The table lists the mean nearest-neighbour distance and density of states near the Fermi level of 11 crystals of space group Pm that contain germanium. The values were calculated with PBEsol in the unnamed plane-wave code. The mean atomic mass is not a calculated result. It follows from the chemical formula.

```
crystal        mean nearest-neighbour distance (Å)  DOS within 0.2 eV of the Fermi level (states/eV per atom)  mean atomic mass (u)
GeSn2Pb4C                                     2.63                                                      0.398                   144
HfTaSiGe                                      2.55                                                      0.499                   115
Nb3Ir3Si2GeSn                                 2.49                                                      0.628                   110
VPdSiGe                                       2.47                                                      0.566                    65
Nb3Ru3Si2GeSn                                 2.46                                                      0.537                    83
NiPt3SiGe3                                    2.42                                                      0.292                   111
Ni2PdIrSi2Ge2                                 2.35                                                      0.301                    77
Ni3RuSi2Ge2                                   2.33                                                      0.250                    60
Ni3PtSi3Ge                                    2.32                                                      0.313                    66
Ni4SiGe3                                      2.31                                                      0.270                    60
Co3PdSi2Ge2                                   2.30                                                      0.403                    61
```

The table shows a tendency. The larger the mean nearest-neighbour distance, the higher the mean atomic mass, in most cases. Compare VPdSiGe and NiPt3SiGe3. The mean nearest-neighbour distance is 2.47 Å for VPdSiGe and 2.42 Å for NiPt3SiGe3. The mean atomic mass is 65 u for VPdSiGe and 111 u for NiPt3SiGe3. So VPdSiGe has the larger mean nearest-neighbour distance but the lower mean atomic mass. Of the crystals in the table, GeSn2Pb4C has the largest mean nearest-neighbour distance, at 2.63 Å. Co3PdSi2Ge2 has the smallest, at 2.30 Å.

Calculations of this kind do not show whether all of these crystals can be made. Some of them exist only on paper.